# Band gap and formation energy of crystals that contain aluminium

Calculations with PBE+D3(BJ), run in VASP, provide the band gap and formation energy of the 19 crystals that contain aluminium listed below.

| crystal | band gap (eV) | formation energy (eV/atom) |
|---|---|---|
| Al8Se7S (Cm) | 1.2 | −0.685 |
| Al3Se2S (Cm) | 1.2 | −0.740 |
| AlP3N4 (P-6m2) | 0.0 | 0.160 |
| AlGaAsN (P-6m2) | 0.0 | 0.447 |
| Al3B5N8 (Imm2) | 1.6 | −0.756 |
| AlAuSeO (Pmm2) | 0.0 | −0.838 |
| Al3B4AsN8 (Pmm2) | 0.0 | −0.354 |
| AlPSe2S2 (P-4) | 1.7 | −0.497 |
| Al4TeSeS2 (R3m) | 0.3 | −0.639 |
| AlInSbN (Pm) | 0.0 | −0.135 |
| NaAlBr4 (Cmmm) | 2.2 | −1.391 |
| AlIn2N3 (P3m1) | 0.0 | −0.200 |
| AlGaP2N4 (Pmm2) | 0.0 | 0.010 |
| Al2TeSe2 (R3m) | 0.0 | −0.600 |
| Al4TeSe2S (P31m) | 1.1 | −0.612 |
| Al3Ga5Se6S2 (P3m1) | 1.0 | −0.629 |
| AlGaBi2O6 (R3) | 3.0 | −1.897 |
| GaAlN2 (Pmn2_1) | 2.9 | −1.029 |
| AlBiO3 (P4mm) | 2.0 | −2.184 |

Among the crystals in the table, AlGaAsN has the highest formation energy, at 0.447 eV/atom, while AlBiO3 has the lowest, at −2.184 eV/atom. As a rule, those crystals whose formation energy is higher have a band gap that is smaller. Not every pair follows the trend. AlPSe2S2, whose formation energy is higher than that of AlAuSeO (−0.497 eV/atom versus −0.838 eV/atom), has a band gap of 1.7 eV, which is larger than the 0.0 eV found for AlAuSeO. A mean formation energy of −1.640 eV/atom is found for the 3 entries that contain oxygen, against −0.478 eV/atom for the rest of the table.

Calculations with PBE+D3(BJ) tend to give band gaps below the measured values.